### Surface energy, work function and mean nearest-neighbour distance for a set of films with (11-20) faces

The following table contains the surface energy, work function and mean nearest-neighbour distance of 8 films with (11-20) faces. All values are calculated, using PBEsol in VASP 6.6.1.

| crystal | crystal structure | film | surface energy (J/m²) | work function (eV) | mean nearest-neighbour distance (Å) |
|---|---|---|---|---|---|
| AuPd(11-20) | WC type | 7.0 Å | 1.61 | 5.1 | 2.6899 |
| MgSnSb2(11-20) | R3m | 6.9 Å | 0.45 | 4.8 | 2.7780 |
| WN(11-20) | WC type | 14.2 Å | 2.07 | 4.5 | 2.1453 |
| W2MoN3(11-20) | P-6m2 | 5.7 Å | 2.12 | 4.5 | 2.0785 |
| TaSnS2(11-20) | P6_3/mmc | 4.9 Å | 1.23 | 4.5 | 2.4883 |
| MgBC(11-20) | P-6m2 | 10.0 Å | 1.74 | 3.4 | 1.8700 |
| ZrTiN2(11-20) | R-3m | 4.7 Å | 2.96 | 3.1 | 2.1015 |
| Ca2N(11-20) | R-3m | 3.6 Å | 0.68 | 2.1 | 2.1815 |

The highest surface energy in the table belongs to ZrTiN2(11-20), at 2.96 J/m². The lowest belongs to MgSnSb2(11-20), at 0.45 J/m². There is a general tendency for the mean nearest-neighbour distance to be smaller in crystals whose surface energy is higher.

Comparing AuPd(11-20) with Ca2N(11-20) gives a counterexample. The surface energy is higher for AuPd(11-20) (1.61 J/m² against 0.68 J/m²), while the mean nearest-neighbour distance is larger (2.6899 Å against 2.1815 Å). The same departure is seen for ZrTiN2(11-20) relative to MgBC(11-20). Although ZrTiN2(11-20) has the higher surface energy (2.96 J/m² against 1.74 J/m² for MgBC(11-20)), its mean nearest-neighbour distance, 2.1015 Å, is larger than that of MgBC(11-20), which is 1.8700 Å. Of the crystals in the table, 4 contain nitrogen. Their mean surface energy is 1.96 J/m², while that of the other crystals is 1.26 J/m².